Density, volume per atom and formation energy computed for crystals that contain barium

The table below gives the density, volume per atom and formation energy of 13 crystals that contain barium. All values come from SevenNet-l3i5+D3(BJ) calculations carried out in SevenNet.

| crystal | density (g/cm³) | volume per atom (Å³) | formation energy (eV/atom) |
|---|---|---|---|
| BaCaTi2O6 (R3m) | 4.9 | 12.408 | -3.1626 |
| Ba2SrNb2O8 (R-3m) | 5.0 | 17.204 | -2.8621 |
| BaTi2PbO6 (P4mm) | 6.9 | 12.916 | -2.7723 |
| BaPbO3 (I4/mcm) | 8.1 | 16.130 | -1.8045 |
| BaPb3O4 (Pm) | 8.6 | 19.760 | -1.5367 |
| BaSrTi2O6 (Pmm2) | 5.5 | 12.535 | -3.2090 |
| Ba2LuSbO6 (Fm-3m) | 7.5 | 14.693 | -2.8401 |
| Ba2ZrSnO6 (Fm-3m) | 6.5 | 14.752 | -2.8470 |
| BaZrSi2O7 (Imma) | 5.6 | 10.771 | -2.7371 |
| BaZrGe2O7 (Imma) | 6.1 | 11.975 | -2.3009 |
| Ba2LaNbO6 (C2/m) | 6.1 | 16.360 | -3.0562 |
| BaTiO3 (Amm2) | 5.9 | 13.133 | -3.1829 |
| Ba7CaZr8O24 (Pm-3m) | 5.8 | 15.035 | -3.2955 |

The formation energy spans a range from -3.2955 eV/atom for Ba7CaZr8O24 to -1.5367 eV/atom for BaPb3O4. As a rule, though not without exception, the crystals with the higher density also show the higher formation energy.

Ba2LaNbO6 and BaZrSi2O7 depart from the trend. With a density of 6.1 g/cm³, Ba2LaNbO6 exceeds BaZrSi2O7 (5.6 g/cm³), yet the formation energy of Ba2LaNbO6, -3.0562 eV/atom, is lower than that of BaZrSi2O7, -2.7371 eV/atom. The mean formation energy is -2.0378 eV/atom among the 3 crystals that contain lead and -2.9493 eV/atom among the others.